Calculated volume per atom and density across crystals of two elements

The table lists the volume per atom and density of 7 crystals of two elements, which we calculate with OFR2 in VASP 6.6.1. We derive the mean atomic mass from the formula, not from the calculations.

```
crystal               volume per atom (Å³)  mean atomic mass (u)  density (g/cm³)
In2Au (antifluorite)                  23.3                   142            10.14
InAu (CsCl type)                      20.3                   156            12.78
BeTe (rock salt)                      19.0                    68             5.97
Ti3Sn (Pm-3n)                         17.6                    66             6.20
CuS (P6_3mc)                          17.0                    48             4.66
Pt5Mo (P-62m)                         15.1                   179            19.65
Pd5Mo (P-62m)                         14.6                   105            11.91
```

We find no clear link between the volume per atom and the density in this set. For every crystal, density is the ratio of mean atomic mass to volume per atom. A factor of 1.6605 converts u per Å³ into g/cm³.